The table below lists mean nearest-neighbour distance, work function, density of states near the Fermi level and surface energy for 10 films that contain silicon, calculated with r2SCAN in the unnamed code.

```
crystal           crystal structure    film  mean nearest-neighbour distance (Å)  work function (eV)  DOS within 0.2 eV of the Fermi level (states/eV per atom)  surface energy (J/m²)
LaNiSi(100)                  I4_1md  10.5 Å                               2.5467                3.34                                                      0.710                   1.38
TiSiGe(010)                    Fdd2   8.6 Å                               2.5237                3.72                                                      0.646                   1.83
Hf2Si(100)                   I4/mcm   9.8 Å                               2.6904                2.92                                                      0.639                   2.79
VSi2(11-20)                  P6_222   7.5 Å                               2.4467                4.42                                                      0.600                   2.31
WSiGe(100)                     I4mm   8.1 Å                               2.5790                4.96                                                      0.516                   2.43
CoSi2(111)                 fluorite  12.4 Å                               2.2810                5.17                                                      0.491                   1.69
NiSi2(100)                   I4/mcm   8.2 Å                               2.3195                4.98                                                      0.375                   1.29
Ni2SiGe(100)                   P2_1  13.6 Å                               2.3339                4.67                                                      0.356                   0.56
PdSi(010)                      Pnma  13.8 Å                               2.4069                4.71                                                      0.329                   1.47
Ni2Pd3PtSi3(010)               Amm2  21.1 Å                               2.3466                4.69                                                      0.241                   1.97
```

As a tendency, the crystals whose mean nearest-neighbour distance is larger show a smaller work function. An exception is found in WSiGe(100) and VSi2(11-20): the mean nearest-neighbour distance of WSiGe(100) is larger (2.5790 Å against 2.4467 Å), but its work function of 4.96 eV is larger than the 4.42 eV of VSi2(11-20). Another exception is found for PdSi(010) and Ni2SiGe(100). Although PdSi(010) has the larger mean nearest-neighbour distance (2.4069 Å, against 2.3339 Å for Ni2SiGe(100)), its work function of 4.71 eV is larger than that of Ni2SiGe(100), which is 4.67 eV.